The table lists the volume per atom and elastic constant C11 of 12 crystals that contain lithium. All values were calculated with MACE-MPA-0 in MACE 0.3.16.

| crystal | structure | volume per atom (Å³) | C11 (GPa) |
|---|---|---|---|
| Li2NbFe3O8 | R-3m | 11.6 | 181.0 |
| Li4Au2SiSn | R3m | 15.8 | 125.5 |
| LiI | rock salt | 27.7 | 30.6 |
| LiNbO3 | R-3 | 11.7 | 170.3 |
| LiTi2Ag | P4mm | 17.2 | 150.9 |
| LiYTeSe | P3m1 | 26.4 | 66.9 |
| LiInTe2 | R3m | 33.4 | 43.6 |
| NaLi3Nb4N8 | R-3m | 11.2 | 377.0 |
| LiAlAg2 | P4/mmm | 16.1 | 73.8 |
| Li6CdO4 | P4_2/nmc | 10.2 | 132.9 |
| LiAg3O2 | R-3m | 17.2 | 70.5 |
| LiAgBrCl | P4/mmm | 22.2 | 44.8 |

The elastic constant C11 and the volume per atom tend to move in opposite directions. A higher elastic constant C11 is mostly found with a smaller volume per atom. One exception is Li2NbFe3O8 compared with Li6CdO4: Li2NbFe3O8 has the higher elastic constant C11 of the two (181.0 GPa against 132.9 GPa), yet its volume per atom is larger (11.6 Å³ against 10.2 Å³). The tendency is likewise broken by LiTi2Ag and Li4Au2SiSn. For LiTi2Ag, an elastic constant C11 of 150.9 GPa is obtained. For Li4Au2SiSn, 125.5 GPa is obtained. So LiTi2Ag has the higher elastic constant C11. Its volume per atom of 17.2 Å³ is still larger than that of Li4Au2SiSn (15.8 Å³). A mean elastic constant C11 of 242.8 GPa is obtained for the 3 crystals that contain niobium. The remaining crystals give 82.2 GPa. The elastic constant C11 ranges from 30.6 GPa for LiI to 377.0 GPa for NaLi3Nb4N8.

The calculations leave open whether all of these crystals can be made. Some are known only on paper.